### Table of calculated surface energy and mean nearest-neighbour distance for films with (110) faces

This section reports calculated surface energy and mean nearest-neighbour distance for 18 films with (110) faces. All values were obtained with PBEsol as implemented in the unnamed plane-wave code.

```
crystal         crystal structure    film  surface energy (J/m²)  mean nearest-neighbour distance (Å)
TiO2(110)                    Pbcn   7.0 Å                  0.879                               1.8218
Sr2HfSiO6(110)              Fm-3m  10.9 Å                  2.431                               1.9634
Cs2SiF6(110)                Fm-3m   9.4 Å                  0.161                               2.0057
GaCuSe2(110)                I-42d   9.8 Å                  0.427                               2.3610
NiCu(110)                  P4/mmm  15.7 Å                  2.294                               2.4465
Zn2NiPt(110)                 Pmmm   4.3 Å                  1.560                               2.4820
TiVGe4(110)                  F222   6.4 Å                  1.463                               2.4941
NiPd(110)                  P4/mmm   7.5 Å                  2.103                               2.5263
CoCuPt2(110)                 Pmmm   4.3 Å                  1.962                               2.5331
CuI(110)              zinc blende  14.8 Å                  0.162                               2.5360
Ru(110)                       fcc   8.0 Å                  3.204                               2.5403
MoSi2(110)                 I4/mmm  13.5 Å                  2.435                               2.5498
MgZnTe2(110)                I-42d   6.7 Å                  0.362                               2.6206
ScPdSb(110)          half-Heusler   6.7 Å                  1.411                               2.6606
AlSb(110)             zinc blende   6.5 Å                  0.661                               2.6608
ZrAg5(110)                 P4/mmm   8.3 Å                  1.318                               2.8378
TlBi(110)             zinc blende   4.8 Å                  0.223                               2.9387
CsCl(110)               CsCl type   8.6 Å                  0.170                               3.4833
```

For the crystals listed, the surface energy gives no reliable indication of the mean nearest-neighbour distance. The highest surface energy in the table belongs to Ru(110) (3.204 J/m²), the lowest to Cs2SiF6(110) (0.161 J/m²).